Exercise: maximum gap near the Fermi level and change in volume per atom of cadmium-doped crystals

The maximum gap near the Fermi level and change in volume per atom of 16 cadmium-doped crystals are given below. These values come from calculations with PBEsol in VASP.

| crystal | crystal structure | defect | max. gap near the Fermi level (eV) | change in volume (%) |
|---|---|---|---|---|
| LaYAl2O6 | R32 | Cd-doped, cell of 40 atoms | 4.4 | 4.36 |
| Li2Ta2PbO7 | I4/mmm | Cd-doped, cell of 24 atoms | 2.6 | 3.91 |
| TaCu3S4 | P-43m | Cd-doped, cell of 32 atoms | 1.7 | 2.89 |
| YScGaN3 | P3m1 | Cd-doped, cell of 24 atoms | 0.8 | 2.69 |
| Na3CuO2 | Ibam | Cd-doped, cell of 24 atoms | 0.8 | 2.15 |
| InAlN2 | P3m1 | Cd-doped, cell of 36 atoms | 1.0 | 2.06 |
| Ga2InP3 | P3m1 | Cd-doped, cell of 24 atoms | 0.9 | 1.40 |
| Mg2VBr6 | P-31m | Cd-doped, cell of 27 atoms | 0.9 | 1.24 |
| GaAlP2 | R3m | Cd-doped, cell of 32 atoms | 1.2 | 1.05 |
| ScAl3O6 | R3 | Cd-doped, cell of 40 atoms | 4.7 | 0.96 |
| Al4GaSb5 | Imm2 | Cd-doped, cell of 30 atoms | 0.8 | 0.68 |
| In2O3 | Ia-3 | Cd-doped, cell of 40 atoms | 0.8 | 0.48 |
| NaInF4 | R-3m | Cd-doped, cell of 24 atoms | 3.9 | 0.08 |
| AlSb | Cmc2_1 | Cd-doped, +0.5% biaxial strain in the (11-20) plane, cell of 32 atoms | 0.9 | −0.06 |
| AlGaInN3 | P3m1 | Cd-doped, cell of 36 atoms | 0.7 | −0.35 |
| SrO | rock salt | Cd-doped, cell of 32 atoms | 2.9 | −1.54 |

Plotting the maximum gap near the Fermi level against the change in volume per atom would give a scattered picture. In this table the two show no clear connection. The largest change in volume per atom in the table belongs to Cd-doped LaYAl2O6, at 4.36 %. The smallest belongs to Cd-doped SrO, at −1.54 %.